## Calculated formation energy, density and mean nearest-neighbour distance of crystals that contain sulfur

We calculated the formation energy, density and mean nearest-neighbour distance of 9 crystals that contain sulfur with PET-OMat-S as implemented in UPET 0.3.1, and the table that follows reports the values obtained. Unlike the other columns, the mean atomic mass was not calculated but derived from the formula of each crystal.

```
crystal           formation energy (eV/atom)  density (g/cm³)  mean nearest-neighbour distance (Å)  mean atomic mass (u)
PtS (P4_2/m)                         -0.3951             10.8                                2.337                   114
PdPtS2 (Pmm2)                        -0.4193              7.9                                2.335                    91
FeGe3Te2SeS (Pm)                     -0.0328              5.2                                2.614                    80
Zn5TeSe3S (Imm2)                     -0.6622              5.0                                2.480                    72
Cd2SeS (I-42d)                       -0.6331              5.0                                2.604                    84
AgSbS2 (Pmmm)                        -0.0252              4.8                                2.548                    73
CaMgCdS3 (P-62m)                     -1.2257              3.3                                2.585                    45
NaVS2 (R-3m)                         -1.0254              3.1                                2.557                    35
K4CrCuS4 (I222)                      -0.8950              2.5                                2.684                    40
```

A general tendency emerges from the data, in that a higher formation energy is usually found in crystals with a higher mean atomic mass. One pair that departs from this trend is PdPtS2 and AgSbS2. Although the mean atomic mass of PdPtS2 is higher (91 u compared with 73 u), its formation energy of -0.4193 eV/atom is lower than the -0.0252 eV/atom found for AgSbS2. Zn5TeSe3S and AgSbS2 have nearly the same mean atomic mass, 72 u and 73 u, but clearly different values of formation energy, namely -0.6622 eV/atom and -0.0252 eV/atom.